Results for point defects in crystals that contain nickel: outward shift of the neighbours and density of states near the Fermi level

Calculations with r2SCAN in VASP 6.6.1 gave the outward shift of the neighbours and density of states near the Fermi level of 12 point defects in crystals that contain nickel. These values are collected in the table.

| crystal | crystal structure | defect | mean outward shift of neighbours (Å) | DOS within 0.4 eV of the Fermi level (states/eV per atom) |
|---|---|---|---|---|
| NiSi | Pmmn | Si vacancy, cell of 31 atoms | -0.013 | 0.212 |
| CoNiPtSi6 | P3m1 | Ni vacancy, cell of 35 atoms | -0.095 | 0.219 |
| NiO | rock salt | Ni vacancy, cell of 31 atoms | 0.179 | 0.243 |
| CoNi2Si6 | I4/mmm | Si-on-Co antisite, cell of 36 atoms | 0.117 | 0.245 |
| MnNiSb | half-Heusler | Mn vacancy, cell of 23 atoms | 0.036 | 0.427 |
| NiSbS | P2_13 | S vacancy, cell of 23 atoms | -0.036 | 0.453 |
| HfAlNi | P-62m | Ni vacancy (9-fold site), cell of 26 atoms | -0.007 | 0.482 |
| Co2NiS4 | spinel | S-on-Ni antisite, cell of 28 atoms | 0.184 | 0.545 |
| AlNi3 | Cu3Au type | Ni vacancy, cell of 31 atoms | -0.019 | 0.691 |
| ScNi2 | cubic Laves | Sc vacancy, cell of 23 atoms | -0.059 | 0.839 |
| Fe3Ni | Cu3Au type | Fe-on-Ni antisite, cell of 32 atoms | 0.018 | 0.890 |
| NiCu | R-3m | Cu vacancy, cell of 31 atoms | -0.034 | 1.170 |

In outward shift of the neighbours, the S-on-Ni antisite in Co2NiS4 leads the table with 0.184 Å. The Ni vacancy in CoNiPtSi6 comes last with -0.095 Å. Sorting by the density of states near the Fermi level does not sort the outward shift of the neighbours in any clear way.